Formation energy and Poisson's ratio for crystals of space group Fm-3m

For each of 11 crystals of space group Fm-3m, the formation energy and Poisson's ratio were calculated using MACE-MPA-0 as implemented in MACE 0.3.16, and the results are collected in the following table.

\begin{tabular}{lrr}
\hline
crystal & formation energy (eV/atom) & Poisson's ratio \\
\hline
BaCaLi2H6 & -0.54 & 0.144 \\
Ba2ScBiO6 & -2.56 & 0.238 \\
Sr2TiSnO6 & -2.82 & 0.249 \\
Ba2TiTaO6 & -3.17 & 0.262 \\
Li6NiCl8 & -1.67 & 0.267 \\
Ti6AlSnC2 & -0.63 & 0.273 \\
MnFeNi6 & -0.11 & 0.288 \\
TiSiPb2O6 & -2.22 & 0.295 \\
Ni8CN & 0.10 & 0.328 \\
Ca2GaOsO6 & -2.09 & 0.334 \\
Ba2LaNbO6 & -3.11 & 0.368 \\
\hline
\end{tabular}

For the crystals considered here, knowing the formation energy gives little indication of the Poisson's ratio. A similar formation energy does not imply a similar Poisson's ratio: Ba2TiTaO6 and Ba2LaNbO6 have a formation energy of -3.17 eV/atom and -3.11 eV/atom respectively, whereas their Poisson's ratios are 0.262 and 0.368.